Using the unnamed code and PBEsol, we calculated the maximum atomic spin moment, change in volume per atom and gap between filled and empty levels for 8 platinum-doped crystals, and the table shows the results.

```
crystal  crystal structure                      defect  max. spin moment of an atom (μB)  change in volume (%)  gap between filled and empty levels (eV)
Ni2SiO4             spinel  Pt-doped, cell of 28 atoms                               1.6                   3.6                                     0.000
MgO              rock salt  Pt-doped, cell of 54 atoms                               1.2                   1.4                                     0.833
ZnSe              wurtzite  Pt-doped, cell of 36 atoms                               0.7                   0.1                                     0.000
GaN            zinc blende  Pt-doped, cell of 54 atoms                               1.0                   0.9                                     0.117
LiNbO3                 R3c  Pt-doped, cell of 70 atoms                               0.6                   1.1                                     0.000
CuPN2                I-42d  Pt-doped, cell of 32 atoms                               0.4                   1.8                                     0.054
ZnS            zinc blende  Pt-doped, cell of 32 atoms                               0.7                   0.2                                     0.000
ZnO               wurtzite  Pt-doped, cell of 36 atoms                               1.0                   0.9                                     0.229
```

No crystal in the table exceeds the change in volume per atom of Pt-doped Ni2SiO4, at 3.6 %, and none falls below that of Pt-doped ZnSe, at 0.1 %. In this table, change in volume per atom and maximum atomic spin moment show no clear connection. On average, the change in volume per atom is 0.4 % for the 3 crystals that contain zinc and 1.8 % for the others.